We look at the volume per atom and density of 15 crystals of space group P4/mmm. The numbers are calculated, not measured. The method is AM05, and the program is VASP 6.6.1. The column for mean atomic mass comes from the chemical formula alone.

```
crystal    volume per atom (Å³)  mean atomic mass (u)  density (g/cm³)
HfPbSO2                  17.064                  89.9            8.754
FeRuSi4                  13.567                  44.9            5.493
Cd2SeS                   21.236                  84.0            6.566
WMoN2                     9.872                  77.0           12.943
AlRu2Ge                  13.164                  75.4            9.516
La2Y2O                   24.799                  94.3            6.316
ZnNiCu2                  11.414                  62.8            9.135
ScGaN2                   10.447                  35.7            5.670
TiRu2W                   14.245                 108.5           12.644
Ba2SnPbO6                14.936                  69.7            7.744
Ba2NbSnO6                14.203                  58.2            6.808
SnPbSe2                  27.623                 121.0            7.272
In2Cu                    20.773                  97.7            7.812
HfInN2                   12.180                  80.3           10.952
FePd                     13.134                  81.1           10.258
```

The volume per atom and the mean atomic mass tend to go together. A larger volume per atom mostly comes with a higher mean atomic mass. Compare FeRuSi4 with WMoN2. The volume per atom of FeRuSi4 is larger, 13.567 Å³ against 9.872 Å³. But the mean atomic mass of FeRuSi4 is lower, 44.9 u against 77.0 u.